## Crystals of three elements compared by mean nearest-neighbour distance, density of states near the Fermi level and Fermi velocity

The table lists the mean nearest-neighbour distance, density of states near the Fermi level and Fermi velocity of 8 crystals of three elements, calculated with SCAN in VASP.

```
crystal     structure  mean nearest-neighbour distance (Å)  DOS within 0.2 eV of the Fermi level (states/eV per atom)  mean Fermi velocity (×10⁵ m/s)
AgAu2Sn         F-43m                                 2.90                                                       0.26                           9.742
Li2CdSi         P-6m2                                 2.46                                                       0.45                           8.324
InNiBi   half-Heusler                                 2.75                                                       0.38                           7.717
ZrAlNi2       Heusler                                 2.62                                                       0.75                           3.664
TaNbC2           Pmm2                                 2.26                                                       0.78                           3.628
TaAl2Ni        I4/mmm                                 2.72                                                       0.72                           2.933
TiVN2            Pmm2                                 2.08                                                       0.76                           2.188
Ni2RuGe       Heusler                                 2.50                                                       1.04                           1.938
```

For most crystals in the table, a higher density of states near the Fermi level corresponds to a smaller mean nearest-neighbour distance. This does not hold for ZrAlNi2 and Li2CdSi: ZrAlNi2 has the higher density of states near the Fermi level of the two, 0.75 states/eV per atom compared with 0.45 states/eV per atom, while its mean nearest-neighbour distance of 2.62 Å is larger than the 2.46 Å of Li2CdSi. The density of states near the Fermi level of ZrAlNi2 is 0.75 states/eV per atom and that of TiVN2 is 0.76 states/eV per atom, almost equal. Their mean nearest-neighbour distances differ clearly, 2.62 Å against 2.08 Å. The largest mean nearest-neighbour distance in the table is that of AgAu2Sn, 2.90 Å, and the smallest is that of TiVN2, 2.08 Å.